Results for crystals of space group P-3m1: refractive index and band gap

For 6 crystals of space group P-3m1, the refractive index and band gap were calculated with AK13 using VASP 6.6.1, and the results are collected in the table below. These calculations start from structures that had already been relaxed with r2SCAN.

```
crystal,long-wavelength refractive index,band gap (eV)
SrAl2C2,2.8,1.1
Ca2CdO3,1.9,3.6
Ca2ZnO3,1.9,4.3
Ca2MgO3,1.8,5.3
Y2O3,2.0,5.3
CaAl2C2,2.8,1.5
```

There is a broad tendency for a higher refractive index to go with a smaller band gap. Compare Y2O3 with Ca2CdO3: the former has the higher refractive index, at 2.0 against 1.9, but its band gap of 5.3 eV is larger than the 3.6 eV of Ca2CdO3.